# Crystals that contain lutetium: band gap and formation energy

For 8 crystals that contain lutetium I computed the band gap and formation energy with r2SCAN+rVV10 in VASP, and the results are collected in the table below.

```
crystal    structure  band gap (eV)  formation energy (eV/atom)
Lu2Pd2Pb      P4/mbm           0.00                     -0.8716
LaLuAl2O6      P-3m1           3.90                     -3.5023
LiLuRhSb       F-43m           0.81                     -0.9054
Lu2Pd2Sn      P4/mbm           0.00                     -0.9676
Lu2Ge2O5       P-3m1           0.73                     -2.2884
LuMgNO        P4/mmm           1.27                     -2.4862
Lu2Al3Fe        R-3m           0.00                     -0.4498
LuS        rock salt           0.00                     -2.1645
```

As a rough rule in this table, the band gap is smaller for crystals whose formation energy is higher, although not every pair follows it. This does not hold for LiLuRhSb and LuS: the formation energy of LiLuRhSb is higher (-0.9054 eV/atom compared with -2.1645 eV/atom), but its band gap is larger, 0.81 eV against 0.00 eV. Looking at the formation energy, the extremes are Lu2Al3Fe at -0.4498 eV/atom and LaLuAl2O6 at -3.5023 eV/atom. Taking only the 3 crystals that contain oxygen, the average formation energy is -2.7590 eV/atom, compared with -1.0718 eV/atom for those that do not.